Calculated net spin moment per atom and volume per atom for crystals that contain chromium

For 10 crystals that contain chromium, net spin moment per atom and volume per atom were computed using PBE+U in VASP, and the results are collected below.

```
crystal	net moment per atom (μB)	volume per atom (Å³)
BaCrFeO4 (Cm)	0.000	16.1
Rb2NaCrF6 (Fm-3m)	0.300	15.9
KCaCrO3 (Cmce)	0.000	15.4
ScCr2Mo4O17 (P-3m1)	0.000	14.0
BaCr2Al2O7 (Cmcm)	0.500	13.1
CrSbO3 (R3c)	0.600	12.8
YCrTeO6 (P-31c)	0.333	12.7
SrCr2Co2O8 (R-3)	0.000	12.2
Mn7Cr4NiO16 (C222)	0.107	11.3
CrFe2CoO6 (C2/m)	0.100	10.6
```

For these entries, net spin moment per atom and volume per atom appear unrelated. Calculations of this kind do not show whether all of these crystals can be made. Some exist only on paper.